## Table of ionisation energy, electron affinity, minimum direct gap and surface energy for films with (001) faces

This table collects ionisation energy, electron affinity, minimum direct gap and surface energy for 8 films with (001) faces, all obtained from PBE calculations in Quantum ESPRESSO.

<table>
<tr><th>crystal</th><th>crystal structure</th><th>film</th><th>ionisation energy (eV)</th><th>electron affinity (eV)</th><th>minimum direct gap (eV)</th><th>surface energy (J/m²)</th></tr>
<tr><td>CaWO4(001)</td><td>I4_1/a</td><td>5.8 Å</td><td>7.548</td><td>3.257</td><td>4.3</td><td>0.4</td></tr>
<tr><td>HfSiO4(001)</td><td>I4_1/a</td><td>7.9 Å</td><td>7.422</td><td>2.737</td><td>4.8</td><td>0.9</td></tr>
<tr><td>ScAlO3(001)</td><td>C2/m</td><td>12.8 Å</td><td>6.064</td><td>2.178</td><td>4.1</td><td>0.9</td></tr>
<tr><td>ZrO2(001)</td><td>I4_1/amd</td><td>8.1 Å</td><td>5.940</td><td>2.686</td><td>3.4</td><td>1.1</td></tr>
<tr><td>Li2HIO(001)</td><td>Pnma</td><td>13.2 Å</td><td>5.780</td><td>2.029</td><td>3.8</td><td>0.2</td></tr>
<tr><td>Sr2ZrHfO6(001)</td><td>P2_1/c</td><td>11.7 Å</td><td>5.742</td><td>2.093</td><td>3.6</td><td>1.1</td></tr>
<tr><td>OsS2(001)</td><td>Pa-3</td><td>11.3 Å</td><td>4.931</td><td>4.565</td><td>0.4</td><td>1.3</td></tr>
<tr><td>Y2HfO5(001)</td><td>Cmcm</td><td>10.9 Å</td><td>4.388</td><td>1.326</td><td>3.2</td><td>1.2</td></tr>
</table>

Most crystals with a larger minimum direct gap also show a higher ionisation energy. One exception is HfSiO4(001) against CaWO4(001): HfSiO4(001) has the larger minimum direct gap (4.8 eV against 4.3 eV), yet its ionisation energy is lower (7.422 eV against 7.548 eV).